Crystals that contain oxygen, calculated net spin moment per atom, band gap and density

The table below gives the net spin moment per atom, band gap and density of 8 crystals that contain oxygen, which I calculated with PBEsol+U in VASP. Note on the table: the mean atomic mass is taken from the formula and is not a calculated quantity.

| crystal | structure | net moment per atom (μB) | band gap (eV) | mean atomic mass (u) | density (g/cm³) |
|---|---|---|---|---|---|
| BiFeO3 | R3c | 0.0 | 2.213 | 62.56 | 8.56 |
| CaLa2CrO6 | R-3 | 0.2 | 0.000 | 46.59 | 5.95 |
| SrMnO3 | P6_3/mmc | 0.6 | 1.552 | 38.11 | 5.12 |
| CoO | R-3m | 0.0 | 0.000 | 37.47 | 7.01 |
| LuTiAl2O6 | P4/mmm | 0.1 | 0.364 | 37.28 | 6.50 |
| FeO | R-3m | 0.0 | 0.000 | 35.92 | 6.30 |
| Cu2SiO4 | I-42m | 0.3 | 1.082 | 31.31 | 4.59 |
| MnO2 | P4_2nm | 0.0 | 0.499 | 28.98 | 5.13 |

Where the density is higher, the net spin moment per atom tends to be smaller. The tendency does not hold for LuTiAl2O6 and MnO2. Although LuTiAl2O6 has the higher density, 6.50 g/cm³ compared with 5.13 g/cm³, its net spin moment per atom of 0.1 μB is larger than the 0.0 μB of MnO2. SrMnO3 and MnO2 have nearly the same density (5.12 g/cm³ and 5.13 g/cm³) but clearly different net spin moment per atom (0.6 μB and 0.0 μB).